**Band gaps of crystals of space group I4/m that contain oxygen**

For 6 crystals of space group I4/m that contain oxygen I calculated the band gaps with LDA in FLEUR. The results are in the table that follows. The geometries come from an earlier relaxation with r2SCAN. Mean atomic masses are taken from the formulas, not from the calculations.

| crystal | mean atomic mass (u) | band gap (eV) |
|---|---|---|
| Sr2ScNbO6 | 40.91 | 2.98 |
| Sr2ZrTiO6 | 41.03 | 2.60 |
| Sr2HfTiO6 | 49.76 | 2.63 |
| Sr2CuWO6 | 51.86 | 0.00 |
| Ba2ZrPbO6 | 66.91 | 2.13 |
| CuPb2TeO6 | 70.15 | 0.00 |

Crystals with a higher mean atomic mass tend to have a smaller band gap, though not in every case. One exception is Sr2HfTiO6: its mean atomic mass is higher than that of Sr2ZrTiO6 (49.76 u against 41.03 u), yet its band gap is larger (2.63 eV against 2.60 eV).